## Computed mean nearest-neighbour distances for crystals of space group Cmme

This table gives calculated mean nearest-neighbour distances for 14 crystals of space group Cmme. The calculations used LDA and were run in VASP 6.6.1. The mean atomic mass is not a calculated result but follows directly from the chemical formula.

| crystal | mean nearest-neighbour distance (Å) | mean atomic mass (u) |
|---|---|---|
| CuAgO | 1.885 | 62.47 |
| InCuO | 1.971 | 64.79 |
| InCuS | 2.306 | 70.14 |
| InAgO | 2.130 | 79.56 |
| InAgS | 2.440 | 84.92 |
| InCuSe | 2.413 | 85.78 |
| CuAuO | 1.882 | 92.17 |
| Sc2GeTe4 | 2.866 | 96.13 |
| AlW | 2.656 | 105.41 |
| InAuO | 2.100 | 109.26 |
| InAuS | 2.427 | 114.62 |
| CuW | 2.501 | 123.69 |
| AgW | 2.692 | 145.86 |
| W2Mo | 2.705 | 154.54 |

Of the crystals listed, Sc2GeTe4 has the largest mean nearest-neighbour distance, at 2.866 Å, and CuAuO has the smallest, at 1.882 Å. As a rule, though with some exceptions, the mean atomic mass is higher for crystals whose mean nearest-neighbour distance is larger. The tendency does not hold for InAgS and InAuO: InAgS has the larger mean nearest-neighbour distance of the two, 2.440 Å against 2.100 Å, but its mean atomic mass, 84.92 u, is lower than that of InAuO, 109.26 u.